## Results for crystals that contain arsenic: mean nearest-neighbour distance, density, Fermi velocity and formation energy

The following table holds calculated mean nearest-neighbour distance, density, Fermi velocity and formation energy for 6 crystals that contain arsenic. The calculations used LDA and were run in SIESTA. The volumes obtained with LDA are typically a little smaller than measured values, and the densities are correspondingly a little too high.

```
crystal  structure  mean nearest-neighbour distance (Å)  density (g/cm³)  mean Fermi velocity (×10⁵ m/s)  formation energy (eV/atom)
InTlAs2     P4/mmm                               2.8663             8.16                             8.1                        0.10
CdSnAs2       R-3m                               2.7965             7.17                             8.0                       -0.02
YAlAs2      P4/mmm                               2.7593             5.14                             6.0                       -0.81
AsS      rock salt                               2.6467             4.79                            12.4                       -0.01
TaAs      P6_3/mmc                               2.5128            10.17                             4.9                        0.17
GaBAsN        Pmm2                               1.8158             5.31                             5.6                       -0.31
```

The density and the formation energy mostly rise together: crystals with a higher density usually show a higher formation energy. The tendency does not hold for GaBAsN and AsS. Although GaBAsN has a higher density (5.31 g/cm³, compared with 4.79 g/cm³), its formation energy is lower: -0.31 eV/atom against -0.01 eV/atom. The formation energy ranges from -0.81 eV/atom for YAlAs2 to 0.17 eV/atom for TaAs.